### Electronic permittivity, static permittivity and formation energy of crystals of four elements

Calculated values of the electronic permittivity, static permittivity and formation energy follow for 7 crystals of four elements. The method is r2SCAN, and the program is the unnamed code. The mean atomic mass comes from the formula alone, not from the calculations.

```
crystal	structure	electronic relative permittivity	mean atomic mass (u)	static relative permittivity	formation energy (eV/atom)
ZnAlSbTe	R3m	9.1	85.4	11	-0.41
Mg3Be2CdTe6	Cm	6.0	80.7	8	-0.73
NaYSeS	Cm	5.1	55.7	13	-2.08
AlGa3In2N6	P31m	5.8	45.8	11	-0.59
AgCSN	R3m	3.4	41.5	6	0.20
Ca2SiGeN4	I-4	4.9	29.6	15	-1.11
LiMg4B3N6	Im-3m	4.2	15.8	26	-0.91
```

Highest value of formation energy: AgCSN, 0.20 eV/atom. Lowest value: NaYSeS, −2.08 eV/atom. The formation energy tends to fall as the static permittivity rises. An exception: LiMg4B3N6, with a higher static permittivity than NaYSeS (26 against 13), has a formation energy of −0.91 eV/atom, which is higher than the −2.08 eV/atom of NaYSeS.